## Calculated formation energy, density and mean nearest-neighbour distance for a set of crystals that contain germanium

I calculated the formation energy, density and mean nearest-neighbour distance of 6 crystals that contain germanium with PBEsol in VASP 6.6.1. The results are in the table.

\begin{tabular}{lrrrr}
\hline
crystal & structure & formation energy (eV/atom) & density (g/cm³) & mean nearest-neighbour distance (Å) \\
\hline
SiGeSnPb2C3 & Pmm2 & 0.89 & 7.693 & 2.1371 \\
W2Si3Ge & P2/m & -0.33 & 10.548 & 2.5886 \\
LaCoAgGe2 & I-4m2 & -0.45 & 8.098 & 2.6429 \\
Co3NiSiGe & Pm & -0.40 & 8.637 & 2.3131 \\
ZrNiSiGe & Pm & -0.46 & 6.758 & 2.4513 \\
ZrSi6Ge2C5 & R3m & 0.11 & 4.067 & 2.0500 \\
\hline
\end{tabular}

As a tendency, a higher formation energy goes with a smaller mean nearest-neighbour distance. An exception is SiGeSnPb2C3: its formation energy is higher than that of ZrSi6Ge2C5 (0.89 eV/atom against 0.11 eV/atom), yet its mean nearest-neighbour distance is larger (2.1371 Å against 2.0500 Å). These results say nothing about whether every crystal here can be made, and some exist only on paper.